### Computed effective hole mass, effective electron mass and minimum direct gap of selected crystals of space group P3m1

The table below gives the effective hole mass, effective electron mass and minimum direct gap of 12 crystals of space group P3m1, calculated with LAK in VASP. Before these calculations, all structures were relaxed with PBEsol. Mean atomic masses are derived from the formulas and are not outputs of the calculations.

```
crystal     mean atomic mass (u)  hole mass (mₑ)  electron mass (mₑ)  minimum direct gap (eV)
Cd5HgTeSe5                 107.1           0.270               0.084                      0.3
CaZn3O4                     37.5           1.200               0.270                      1.7
Cd5HgTe6                   127.4           0.203               0.081                      0.8
Cd6TeS5                     80.2           0.334               0.153                      0.3
ZnCd5SeS5                   72.2           0.510               0.182                      1.7
YAlN2                       36.0           1.764               0.353                      3.2
Cd5HgSeS5                   83.5           0.429               0.158                      1.2
LaScO3                      46.4           2.086               1.030                      4.4
Zn3Cd3Se5S                  80.0           0.465               0.151                      1.6
AlIn2AsP2                   65.6           0.256               0.139                      1.6
AuBiO2                     109.5           1.256               0.703                      1.2
Y2GaN3                      48.3           2.362               0.320                      2.1
```

The 3 crystals that contain tellurium have a mean minimum direct gap of 0.5 eV, while the others have a mean of 2.1 eV. Crystals with a larger minimum direct gap tend to have a lower mean atomic mass. Compare AuBiO2 with Cd6TeS5: the minimum direct gap is 1.2 eV for AuBiO2 and 0.3 eV for Cd6TeS5, so AuBiO2 has the larger minimum direct gap. Its mean atomic mass, however, is higher, 109.5 u against 80.2 u.